## Lattice parameter a, maximum zone-centre phonon frequency without LO shift and transverse speed of sound of crystals of space group P-42m

For 6 crystals of space group P-42m, the table gives the lattice parameter a, maximum zone-centre phonon frequency without LO shift and transverse speed of sound as calculated with PET-OMat-S+D3(BJ) in UPET.

```
crystal    a (Å)  max. phonon at Γ, no LO shift (cm⁻¹)  transverse speed of sound (km/s)
AlGa2BN4   4.261                                 751.2                               5.3
Ga5CuS8    5.166                                 389.6                               2.9
Mg4Te2SeS  6.101                                 310.4                               2.0
Zn4TeSe2S  5.699                                 275.2                               2.3
Zn4Te2SeS  5.819                                 265.4                               2.1
Cd4Te2SeS  6.267                                 243.2                               1.5
```

- At 751.2 cm⁻¹, the maximum zone-centre phonon frequency without LO shift of AlGa2BN4 is the highest in the table. At 243.2 cm⁻¹, that of Cd4Te2SeS is the lowest.
- A larger lattice parameter a tends to go with a lower maximum zone-centre phonon frequency without LO shift.
- Compare Mg4Te2SeS and Zn4TeSe2S: the lattice parameter a of Mg4Te2SeS is larger (6.101 Å against 5.699 Å), but its maximum zone-centre phonon frequency without LO shift is higher (310.4 cm⁻¹ against 275.2 cm⁻¹).